The table lists maximum zone-centre phonon frequency without LO shift, elastic constant C33 and density for 13 crystals of space group P-6m2, calculated with PBE in the unnamed plane-wave code.

| crystal | max. phonon at Γ, no LO shift (cm⁻¹) | C33 (GPa) | density (g/cm³) |
|---|---|---|---|
| ZnIn2GeO6 | 708.3 | 121 | 6.2 |
| CsBa2AsBr2 | 151.9 | 39 | 4.2 |
| Al2InCuO4 | 758.4 | 450 | 5.5 |
| RhRu3 | 256.5 | 582 | 12.2 |
| Ta2Nb3N5 | 598.9 | 780 | 10.8 |
| Ga2InCuO4 | 681.8 | 376 | 6.4 |
| Sc2InCuO4 | 682.6 | 315 | 5.0 |
| InCu2Sb | 214.8 | 138 | 7.8 |
| HfNbN2 | 622.6 | 567 | 11.1 |
| Ti6GaPb | 267.3 | 212 | 6.7 |
| HfVN2 | 640.9 | 578 | 10.4 |
| SiGe | 468.7 | 177 | 3.8 |
| NiRu3 | 266.9 | 499 | 11.4 |

The highest elastic constant C33 belongs to Ta2Nb3N5 (780 GPa), the lowest to CsBa2AsBr2 (39 GPa). A higher elastic constant C33 mostly goes with a higher density.

This does not hold for Al2InCuO4 and InCu2Sb. Although Al2InCuO4 has the higher elastic constant C33 (450 GPa against 138 GPa), its density of 5.5 g/cm³ is lower than the 7.8 g/cm³ of InCu2Sb. In a further exception, the elastic constant C33 of Ta2Nb3N5 is higher than that of NiRu3, 780 GPa against 499 GPa, while its density is lower, 10.8 g/cm³ against 11.4 g/cm³. The 3 crystals that contain nitrogen have a mean elastic constant C33 of 642 GPa, the others one of 291 GPa. Whether every one of these crystals can be made is not shown by such calculations. Some exist only on paper.